## Calculated elastic constant C12, Poisson's ratio, lattice parameter a and Debye temperature of crystals with the half-Heusler structure that contain copper

The following elastic constant C12, Poisson's ratio, lattice parameter a and Debye temperature of 8 crystals with the half-Heusler structure that contain copper come from calculations I ran in the unnamed plane-wave code with PBEsol.

| crystal | C12 (GPa) | Poisson's ratio | a (Å) | elastic Debye temperature (K) |
|---|---|---|---|---|
| MgCuBi | 46.54 | 0.282 | 6.336 | 247.28 |
| InCuSn | 52.55 | 0.345 | 6.319 | 217.19 |
| CuAgSn | 78.76 | 0.384 | 6.075 | 209.75 |
| InCuAg | 77.26 | 0.420 | 6.066 | 167.77 |
| AlCuAg | 93.18 | 0.456 | 5.831 | 156.04 |
| CuAgPt | 125.27 | 0.409 | 5.792 | 201.15 |
| TiAlCu | 79.32 | 0.275 | 5.748 | 478.55 |
| AlCuRh | 147.28 | 0.479 | 5.620 | 131.31 |

As a rule, a larger lattice parameter a goes with a lower elastic constant C12 here, with some exceptions. CuAgSn goes against this. Its lattice parameter a is larger than that of InCuAg (6.075 Å against 6.066 Å), yet its elastic constant C12 is higher (78.76 GPa against 77.26 GPa).